The table below gives the calculated band gap and effective electron mass of 11 crystals of space group P-3m1, obtained with LDA in FLEUR. Before the calculations, the structures were relaxed using PBE. The mean atomic mass is not a calculated result but follows from the formula.

| crystal | band gap (eV) | electron mass (mₑ) | mean atomic mass (u) |
|---|---|---|---|
| Li2ScAlO4 | 3.38 | 0.47 | 18.7 |
| Mg2GeO4 | 3.21 | 0.36 | 26.5 |
| Sc2AlN3 | 0.30 | 0.30 | 26.5 |
| AlGa2N3 | 1.26 | 0.27 | 34.7 |
| AlGaCu2O4 | 1.20 | 0.52 | 36.0 |
| LuYAl2O6 | 3.36 | 0.38 | 41.4 |
| ScAlAg2O4 | 1.50 | 0.47 | 44.0 |
| YGa2N3 | 0.98 | 0.27 | 45.1 |
| YIn2N3 | 0.72 | 0.12 | 60.1 |
| Mg2PbSe2S | 0.98 | 0.31 | 74.3 |
| RbLiCu2Te2 | 0.51 | 0.10 | 79.1 |

The band gap generally follows the effective electron mass: where one is larger, the other is usually larger. The tendency does not hold for AlGaCu2O4 against Mg2GeO4: the effective electron mass is larger for AlGaCu2O4 (0.52 mₑ against 0.36 mₑ), whereas its band gap is smaller (1.20 eV against 3.21 eV). A second case of this kind involves Mg2PbSe2S and AlGa2N3: with an effective electron mass of 0.31 mₑ against 0.27 mₑ, Mg2PbSe2S has the larger effective electron mass of the two, but a band gap of 0.98 eV, which is smaller than the 1.26 eV found for AlGa2N3. The mean band gap is 2.53 eV for the 5 crystals that contain oxygen and 0.79 eV for the others.

LDA usually gives band gaps below the measured values.